# Surface energy, ionisation energy and mean nearest-neighbour distance of films with (010) faces from calculation

In a series of VASP calculations with PBEsol, the surface energy, ionisation energy and mean nearest-neighbour distance were determined for 15 films with (010) faces, and the table summarizes the outcome.

| crystal | crystal structure | film | surface energy (J/m²) | ionisation energy (eV) | mean nearest-neighbour distance (Å) |
|---|---|---|---|---|---|
| CsGaSe3(010) | P2_1/c | 19.2 Å | 0.11 | 4.31 | 2.63 |
| Ge2BiSbTe5(010) | Cm | 6.0 Å | 0.15 | 4.50 | 2.78 |
| RbHfAgTe3(010) | P2_1/m | 4.2 Å | 0.27 | 5.23 | 2.86 |
| BiSbTe4(010) | C2/m | 4.6 Å | 0.30 | 4.00 | 2.81 |
| Sb2Te2Se(010) | C2/m | 8.4 Å | 0.37 | 4.72 | 2.72 |
| Mg2SeS(010) | Pmmn | 16.0 Å | 0.44 | 5.01 | 2.60 |
| Na2SO4(010) | Fddd | 7.3 Å | 0.45 | 6.34 | 1.72 |
| AlIn2AsP2(010) | Cm | 4.1 Å | 0.59 | 5.48 | 2.39 |
| Al6Sb3As2P(010) | Cm | 18.7 Å | 0.61 | 4.83 | 2.48 |
| Ga2In2As3P(010) | Cm | 6.2 Å | 0.62 | 5.06 | 2.46 |
| MgSnO2(010) | P2_1/m | 7.0 Å | 0.79 | 4.63 | 2.02 |
| TaInO4(010) | P2/c | 17.4 Å | 0.87 | 7.04 | 1.96 |
| HfSnO4(010) | Cmmm | 6.8 Å | 1.07 | 7.60 | 1.99 |
| SnSiO4(010) | P2_12_12 | 7.4 Å | 1.15 | 7.08 | 1.75 |
| YNbO4(010) | C2/c | 16.4 Å | 1.30 | 7.12 | 1.94 |

Within the table, YNbO4(010) has the highest surface energy, at 1.30 J/m², while CsGaSe3(010) has the lowest, at 0.11 J/m². A general tendency emerges from the data, in that a lower surface energy is usually found in crystals with a larger mean nearest-neighbour distance.

An exception to the trend appears when MgSnO2(010) is compared with Na2SO4(010). The mean nearest-neighbour distance of MgSnO2(010), 2.02 Å, is larger than that of Na2SO4(010), 1.72 Å, and still its surface energy is higher, 0.79 J/m² against 0.45 J/m². If only the 6 crystals that contain oxygen are considered, the average surface energy is 0.94 J/m², whereas the other crystals give an average of 0.38 J/m².